A table of elastic constant C44 and density for crystals of three elements

The table below lists the elastic constant C44 and density of 14 crystals of three elements, all calculated with PET-OMat-S in UPET 0.3.1.

| crystal | structure | C44 (GPa) | density (g/cm³) |
|---|---|---|---|
| CaMg2As2 | P-3m1 | 37.8 | 3.333 |
| Cs5Cd2As3 | I4/mmm | 7.9 | 4.856 |
| In2NiO4 | spinel | 65.7 | 6.312 |
| Mn2FeNi | P4mm | 126.9 | 8.359 |
| HfNbO4 | P-4m2 | 32.6 | 8.345 |
| In2SbP | R-3m | 23.0 | 6.315 |
| CsOs2S6 | Fd-3m | 33.7 | 5.147 |
| ZnAl4Pd | I422 | 10.6 | 4.761 |
| La2FeO4 | I4/mmm | 40.6 | 6.773 |
| Ga4B3Sb7 | R3m | 30.5 | 5.581 |
| Si5GeN8 | R-3m | 207.1 | 4.424 |
| AlInAs2 | P4/mmm | 19.2 | 5.675 |
| Si4GeC5 | P3m1 | 148.4 | 3.762 |
| ZrGa2Fe2 | I4/mmm | 64.4 | 7.373 |

For elastic constant C44, the extremes are Si5GeN8 (207.1 GPa), with the highest value, and Cs5Cd2As3 (7.9 GPa), with the lowest value. There is no obvious link between elastic constant C44 and density among these crystals.